## Volume per atom, lattice parameter c and density calculated for crystals with the hcp structure

For 13 crystals with the hcp structure we calculated the volume per atom, lattice parameter c and density with MS2, using VASP. The results are collected in the table below.

| crystal | volume per atom (Å³) | c (Å) | density (g/cm³) |
|---|---|---|---|
| La | 36.3 | 5.9961 | 6.36 |
| Lu | 27.6 | 5.2856 | 10.52 |
| Zr | 23.2 | 5.1377 | 6.54 |
| Hf | 21.6 | 4.9839 | 13.74 |
| Cd | 21.2 | 5.6361 | 8.79 |
| Li | 20.0 | 5.0347 | 0.58 |
| Au | 16.9 | 4.7982 | 19.32 |
| Pt | 15.0 | 4.7027 | 21.61 |
| Pd | 14.7 | 4.6041 | 12.05 |
| Ir | 14.0 | 4.4004 | 22.77 |
| Rh | 13.7 | 4.3518 | 12.49 |
| Ru | 13.5 | 4.2667 | 12.47 |
| Co | 10.4 | 3.9907 | 9.41 |

In general, the volume per atom tends to be larger where the lattice parameter c is larger. Cd and Zr depart from this pattern: with 5.6361 Å against 5.1377 Å, Cd has the larger lattice parameter c, yet its volume per atom of 21.2 Å³ is smaller than the 23.2 Å³ found for Zr. At 5.9961 Å, the lattice parameter c of La is the largest in the set. The smallest value, 3.9907 Å, belongs to Co.